Crystals of two elements: Young's modulus, maximum zone-centre phonon frequency without LO shift and density

The table lists 6 crystals of two elements together with their Young's modulus, maximum zone-centre phonon frequency without LO shift and density, as calculated with EAM in LAMMPS.

| crystal | structure | Young's modulus (GPa) | max. phonon at Γ, no LO shift (cm⁻¹) | density (g/cm³) |
|---|---|---|---|---|
| Au3Pd2 | C2/m | 97.80 | 156.0 | 16.615 |
| NiCu4 | C2/m | 147.04 | 252.0 | 8.863 |
| Zr2Ti3 | Cm | 82.26 | 260.0 | 5.478 |
| Ti3Mo4 | C2/m | 206.22 | 301.9 | 7.608 |
| FeCo7 | Fmmm | 149.97 | 313.1 | 8.685 |
| AlNi | CsCl type | 177.94 | 322.6 | 6.264 |

As a rough rule here, the higher the maximum zone-centre phonon frequency without LO shift, the higher the Young's modulus. Zr2Ti3 and Au3Pd2 go against this. The maximum zone-centre phonon frequency without LO shift of Zr2Ti3 is higher (260.0 cm⁻¹ versus 156.0 cm⁻¹), but its Young's modulus, 82.26 GPa, is lower than the 97.80 GPa of Au3Pd2. At the top end of the maximum zone-centre phonon frequency without LO shift column is AlNi (322.6 cm⁻¹), and at the bottom end is Au3Pd2 (156.0 cm⁻¹).